**Table of density and volume per atom for crystals that contain antimony**

The table lists the density and volume per atom of 7 crystals that contain antimony. All values were calculated with optB88-vdW in SIESTA.

| crystal | structure | density (g/cm³) | volume per atom (Å³) |
|---|---|---|---|
| Mg14CdSb | P-6m2 | 2.6 | 22.555 |
| Mg3Sb2 | C2/m | 3.9 | 26.933 |
| Cd3Sb2P4 | P-43m | 4.7 | 27.595 |
| Ge2BiSb3Se8 | C222 | 5.8 | 27.828 |
| TaSbBr8 | P2/m | 5.0 | 31.287 |
| GaInSb2 | P-4m2 | 5.3 | 33.504 |
| SbTe4 | P4/mcc | 6.1 | 34.644 |

Of all crystals here, SbTe4 has the largest volume per atom, with 34.644 Å³. At the other end is Mg14CdSb, with 22.555 Å³. The volume per atom tends to follow the density. When the density is higher, the volume per atom is mostly larger.

Ge2BiSb3Se8 and TaSbBr8 go against this trend. Ge2BiSb3Se8 has the higher density of the two, 5.8 g/cm³ against 5.0 g/cm³. Yet its volume per atom is smaller: 27.828 Å³ against 31.287 Å³. To get the density, divide the mean atomic mass by the volume per atom. If the mass is in u and the volume in Å³, multiply by 1.6605 to obtain g/cm³.